The values in this table are calculated volume per atom, transverse speed of sound and elastic constant C44 for 8 crystals that contain germanium, obtained with MACE-MPA-0+D3(BJ) as implemented in MACE.

```
crystal	structure	volume per atom (Å³)	transverse speed of sound (km/s)	C44 (GPa)
Cs2GeI6	Fm-3m	41.5	0.9	6
SiGeO4	I-4	15.4	2.8	22
SiGeSn2O8	I-4	10.2	3.0	36
Cd2SiGeN4	I-4	12.5	3.2	99
ZrHfGe2O8	I-4	10.5	3.6	78
Be2SiGeP4	I-4	16.6	4.2	75
Mg2TiGeO6	R3	10.1	4.5	77
GeO2	rutile	9.6	4.7	144
```

At 41.5 Å³, the volume per atom of Cs2GeI6 is the largest in the table. The smallest is that of GeO2, at 9.6 Å³. Where the transverse speed of sound is higher, the volume per atom is mostly smaller. Be2SiGeP4 departs from this pattern relative to SiGeSn2O8. Its transverse speed of sound is higher, 4.2 km/s against 3.0 km/s, while its volume per atom is larger, 16.6 Å³ against 10.2 Å³. Of the crystals, 5 contain oxygen. Their mean volume per atom is 11.2 Å³, compared with 23.5 Å³ for the remainder.